### Worked example: density, Poisson's ratio and longitudinal speed of sound for crystals that contain arsenic

This exercise uses calculated data for 12 crystals that contain arsenic. The table gives density, Poisson's ratio and longitudinal speed of sound, obtained with PET-OMat-S+D3(BJ) in UPET.

```
crystal               density (g/cm³)  Poisson's ratio  longitudinal speed of sound (km/s)
Al2In2SbAsP2 (Pm)               4.410           0.2906                                4.82
AlGa2As3 (Cm)                   4.730           0.2566                                5.08
Cd2AsI (P3m1)                   5.329           0.3566                                2.71
AlInBiAs (R3m)                  5.834           0.2883                                3.67
Ga4InAs5 (I-4)                  5.319           0.2715                                4.49
GaIn4AsP4 (Cm)                  4.849           0.2853                                4.71
Al2BAsP2 (I-4m2)                3.135           0.2761                                7.36
AlGa2In3As6 (P1)                5.197           0.2892                                4.40
Al2Ga5InAs8 (Cm)                4.919           0.2633                                4.81
Al3Ga3Sb3As2P (P31c)            4.592           0.2773                                4.75
AlInSbAs (P3m1)                 4.917           0.2956                                4.22
Al4GaAs4P (R3m)                 3.791           0.2660                                5.84
```

The longitudinal speed of sound ranges from 2.71 km/s for Cd2AsI to 7.36 km/s for Al2BAsP2. So Al2BAsP2 has the highest value, and Cd2AsI has the lowest. The density and the longitudinal speed of sound are roughly opposed here. A higher density generally comes with a lower longitudinal speed of sound. An example against the trend is Ga4InAs5 compared with AlInSbAs. With 5.319 g/cm³ against 4.917 g/cm³, Ga4InAs5 has the higher density. Its longitudinal speed of sound, however, is higher: 4.49 km/s against 4.22 km/s. Some crystals here contain phosphorus, namely 5 of them. Their longitudinal speed of sound averages 5.50 km/s. The rest average 4.20 km/s.